We report the elastic constant C12, effective electron mass and elastic constant C11 of 9 crystals that contain sulfur. All values were computed with PBEsol in GPAW 26.7.0.

\begin{tabular}{lrrrr}
\hline
crystal & structure & C12 (GPa) & electron mass (mₑ) & C11 (GPa) \\
\hline
HfSO & P2\_13 & 114.4 & 0.88 & 231 \\
AlGaCdS4 & I-4 & 27.6 & 0.23 & 61 \\
Mg3HgS4 & P-4m2 & 37.5 & 0.23 & 89 \\
KYS2 & R-3m & 26.1 & 0.54 & 98 \\
Mg2HgTe2S & P3m1 & 32.5 & 0.07 & 65 \\
LiGaS2 & P3m1 & 40.5 & 0.19 & 83 \\
Cd4TeSe2S & P-42m & 45.7 & 0.05 & 64 \\
MgCd2Te2S & I-4m2 & 27.2 & 0.12 & 70 \\
BeCd2Te2S & I-4m2 & 27.4 & 0.13 & 86 \\
\hline
\end{tabular}

- Crystals with a larger effective electron mass tend to have a higher elastic constant C11. The trend is not strict.
- AlGaCdS4 and MgCd2Te2S form an exception. AlGaCdS4 leads in effective electron mass, with 0.23 mₑ against 0.12 mₑ. Its elastic constant C11 is lower nonetheless, with 61 GPa against 70 GPa.
- Among these crystals, the effective electron mass is largest for HfSO (0.88 mₑ). It is smallest for Cd4TeSe2S (0.05 mₑ).
- For the 4 crystals that contain tellurium, the effective electron mass averages 0.09 mₑ. For the others, it averages 0.41 mₑ.